The table lists defect formation energy and outward shift of the neighbours for 9 point defects in crystals that contain tellurium, calculated with PET-OMAD-S in UPET.

```
crystal     crystal structure                                                                         defect  defect formation energy (eV)  mean outward shift of neighbours (Å)
Cd8Te3Se5                  Cm                                     Cd vacancy (site 7 of 8), cell of 31 atoms                          2.57                                -0.211
Pb2TeO5                  C2/m                              Te-on-Pb antisite (site 2 of 2), cell of 32 atoms                          0.04                                -0.187
AgInTe2                   R3m                           Te vacancy (next to 3 Ag and 1 In), cell of 27 atoms                          1.07                                -0.070
Pb4TeSeS2                P2/m                                      S vacancy (site 2 of 2), cell of 31 atoms                          2.14                                -0.055
HgZnTe2                  P3m1                    Hg-on-Te antisite (next to 3 Hg and 1 Zn), cell of 36 atoms                          1.43                                -0.052
GaInTe2                P4/mmm                                                   In vacancy, cell of 31 atoms                          0.61                                 0.016
Sn2PbTe2Se               P3m1                                                   Pb vacancy, cell of 23 atoms                          1.10                                 0.113
NiTe                NiAs type  Te-on-Ni antisite, +0.5% biaxial strain in the (0001) plane, cell of 32 atoms                          2.52                                 0.209
TiSn3Te4S4                R3m                            S vacancy (next to 2 Sn and 1 Ti), cell of 23 atoms                          1.38                                 0.228
```

Of all entries, the S vacancy in TiSn3Te4S4 has the largest outward shift of the neighbours at 0.228 Å, while the Cd vacancy in Cd8Te3Se5 has the smallest at -0.211 Å. No clear link between the defect formation energy and the outward shift of the neighbours is visible here. The Cd vacancy in Cd8Te3Se5 and the Te-on-Ni antisite in NiTe have nearly the same defect formation energy (2.57 eV and 2.52 eV), but their outward shift of the neighbours differs clearly: -0.211 Å against 0.209 Å.

Defect energies are for neutral defects, with atoms exchanged with the pure elements.